## Mean nearest-neighbour distance, effective electron mass, effective hole mass and formation energy for a set of crystals that contain rubidium

Using CP2K 2026.2 with revPBE+D3(BJ), we calculated the mean nearest-neighbour distance, effective electron mass, effective hole mass and formation energy of 6 crystals that contain rubidium. Here are the numbers.

| crystal | structure | mean nearest-neighbour distance (Å) | electron mass (mₑ) | hole mass (mₑ) | formation energy (eV/atom) |
|---|---|---|---|---|---|
| Rb2SnPbBr6 | P4/mmm | 3.16 | 0.161 | 0.1 | -1.45 |
| Rb2SnPbCl6 | P4/mmm | 3.02 | 0.229 | 0.1 | -1.60 |
| Rb4ZnAsP | R3m | 2.97 | 0.259 | 2.0 | -0.34 |
| RbNaO | P4/nmm | 2.39 | 0.375 | 2.9 | -0.84 |
| RbAgO | P4/nmm | 2.27 | 0.522 | 3.2 | -0.20 |
| RbNaI2O8 | R-3m | 2.00 | 0.654 | 3.2 | -0.36 |

For the formation energy, the range runs from -1.60 eV/atom for Rb2SnPbCl6 up to -0.20 eV/atom for RbAgO. Broadly speaking, the crystals whose effective hole mass is larger are also the ones whose formation energy is higher. One exception is RbNaO compared with Rb4ZnAsP: RbNaO has the larger effective hole mass of the two (2.9 mₑ against 2.0 mₑ), yet its formation energy is lower (-0.84 eV/atom against -0.34 eV/atom). The 3 crystals that contain oxygen have a mean formation energy of -0.47 eV/atom, compared with -1.13 eV/atom for the others. Calculations of this kind do not show whether all of these crystals can be made, and some of them exist only on paper.